## Maximum atomic spin moment and minimum direct gap of crystals that contain nickel

The maximum atomic spin moment and minimum direct gap in this table come from PBE calculations in VASP and cover 8 crystals that contain nickel. The mean atomic mass needs no calculation and follows directly from each formula.

```
crystal            mean atomic mass (u)  max. spin moment of an atom (μB)  minimum direct gap (eV)
TiNiO3 (R3c)                       30.9                             1.429                    1.218
NiF2 (P4_2/mnm)                    32.2                             1.631                    1.382
NiSnO3 (R-3)                       45.1                             1.560                    0.850
AlNi2SbO6 (R3)                     36.2                             1.474                    0.929
KNiO2 (I-42d)                      32.4                             1.292                    0.513
NiSbO3 (R3)                        45.7                             1.438                    0.839
NiO (NiAs type)                    37.3                             1.310                    0.792
CsNiI3 (P6_3/mmc)                 114.5                             1.241                    0.795
```

Of all entries, NiF2 has the largest minimum direct gap, at 1.382 eV, and KNiO2 has the smallest, at 0.513 eV. Crystals with a larger maximum atomic spin moment mostly have a larger minimum direct gap as well, though not in every case. One exception is NiSnO3: its maximum atomic spin moment is larger than that of TiNiO3 (1.560 μB against 1.429 μB), yet its minimum direct gap is smaller (0.850 eV against 1.218 eV). I would not tell TiNiO3 and NiSbO3 apart by maximum atomic spin moment (1.429 μB and 1.438 μB), but their minimum direct gap values, 1.218 eV and 0.839 eV, differ clearly.